For 9 crystals of space group Pm that contain sulfur we computed the lattice parameter b and density with LDA in CP2K 2026.2, and the results are collected in the table. Unlike the other columns, the mean atomic mass needs no calculation. It follows from the formula.

| crystal | b (Å) | density (g/cm³) | mean atomic mass (u) |
|---|---|---|---|
| BiSbTe2S | 4.20 | 6.87 | 124 |
| Sn2Sb4Te5S3 | 4.15 | 6.12 | 104 |
| In4TeSeS2 | 4.08 | 5.99 | 91 |
| Ga4TeSeS2 | 3.79 | 4.64 | 69 |
| Al4TeSeS2 | 3.77 | 3.14 | 47 |
| SiSnTe2S2 | 3.52 | 5.36 | 78 |
| ZrTiS6 | 3.45 | 3.73 | 41 |
| VSnSe2S2 | 3.44 | 5.25 | 65 |
| MoSeS | 3.20 | 6.26 | 69 |

A higher mean atomic mass is usually found in the crystals with a larger lattice parameter b, although not in every case. Compare Al4TeSeS2 with MoSeS. Although Al4TeSeS2 has a larger lattice parameter b (3.77 Å versus 3.20 Å), its mean atomic mass is lower (47 u versus 69 u). The 6 crystals that contain tellurium have a mean lattice parameter b of 3.92 Å, the others one of 3.36 Å. Moving one element down its group gives the series Al4TeSeS2 3.77 Å, Ga4TeSeS2 3.79 Å, In4TeSeS2 4.08 Å, and the lattice parameter b increases at every step.